### Crystals that contain cobalt, with calculated density of states near the Fermi level and formation energy

Here you will find 10 crystals that contain cobalt, each with its density of states near the Fermi level and formation energy. None of these values are measured. They come from PBE calculations run in VASP.

```
crystal       structure  DOS within 0.2 eV of the Fermi level (states/eV per atom)  formation energy (eV/atom)
Al5CoNi3Ru         Amm2                                                       0.47                     -0.6594
Mn3CoSi4             R3                                                       0.64                     -0.4940
ZrCo2       cubic Laves                                                       1.31                     -0.3271
LuCo2       cubic Laves                                                       1.14                     -0.2611
TaCo3Ru3Mo           Pm                                                       0.93                     -0.1178
FeCoNiPd           Pmmm                                                       0.72                     -0.0254
CoCu7              Pmmm                                                       0.59                      0.0649
CoAuPtSn          F-43m                                                       0.98                      0.0677
CoAgGe2          Pmn2_1                                                       0.52                      0.0739
Co3Cu        Cu3Au type                                                       1.12                      0.1241
```

The formation energy ranges from -0.6594 eV/atom for Al5CoNi3Ru to 0.1241 eV/atom for Co3Cu. Within this set, there is no clear link between density of states near the Fermi level and formation energy. The density of states near the Fermi level is almost the same for LuCo2 (1.14 states/eV per atom) and Co3Cu (1.12 states/eV per atom), yet the formation energy differs clearly, -0.2611 eV/atom against 0.1241 eV/atom.